### Crystals of space group Pmm2: shear modulus, volume per atom, bulk modulus and Debye temperature

I computed shear modulus, volume per atom, bulk modulus and Debye temperature for 7 crystals of space group Pmm2 with PBEsol, using VASP. The results are in the table.

```
crystal     shear modulus (GPa)  volume per atom (Å³)  bulk modulus (GPa)  elastic Debye temperature (K)
CuAg5Sn2                  27.56                17.488               104.4                         215.19
In4SbAs3                  24.06                29.776                51.5                         222.00
SiGe2Pb                   31.88                25.985                55.9                         255.87
Zn4TeSe3                  27.40                23.726                60.8                         258.99
Al6Sb3As2P                34.06                25.465                63.0                         335.12
B4SbAsP2                 126.25                13.490               142.5                         716.72
BAsC2                    205.45                 9.173               229.6                        1005.18
```

- A larger volume per atom tends to go with a lower bulk modulus, though not in every case.
- One exception: Al6Sb3As2P has a larger volume per atom than Zn4TeSe3, 25.465 Å³ against 23.726 Å³, but its bulk modulus is higher, 63.0 GPa against 60.8 GPa.
- Of all entries, In4SbAs3 has the largest volume per atom (29.776 Å³) and BAsC2 the smallest (9.173 Å³).